# Table of lattice parameter a, heat capacity at 300 K and Grüneisen parameter for crystals with the half-Heusler structure

Using VASP 6.6.1 and LDA, we obtained the lattice parameter a, heat capacity at 300 K and Grüneisen parameter of 7 crystals with the half-Heusler structure, listed in the table that follows.

| crystal | a (Å) | isobaric heat capacity at 300 K (J/(K·mol of atoms)) | Grüneisen parameter at 300 K |
|---|---|---|---|
| LiZnN | 4.80 | 19 | 1.53 |
| LiMgN | 4.91 | 18 | 1.37 |
| MgNiSb | 5.96 | 24 | 1.70 |
| HfPtSi | 6.01 | 23 | 1.56 |
| ZrPtSi | 6.05 | 23 | 1.57 |
| MgPtSb | 6.23 | 24 | 1.81 |
| MgAgSb | 6.41 | 25 | 1.83 |

The lattice parameter a ranges from 4.80 Å for LiZnN to 6.41 Å for MgAgSb. The lattice parameter a and the Grüneisen parameter largely go together in this set: a larger lattice parameter a usually comes with a larger Grüneisen parameter. LiMgN and LiZnN run against this pattern. LiMgN has the larger lattice parameter a (4.91 Å vs. 4.80 Å), and still its Grüneisen parameter, 1.37, is smaller than the 1.53 found for LiZnN. Splitting the table, we find a mean lattice parameter a of 6.20 Å for the 3 crystals that contain antimony and of 5.44 Å for all others.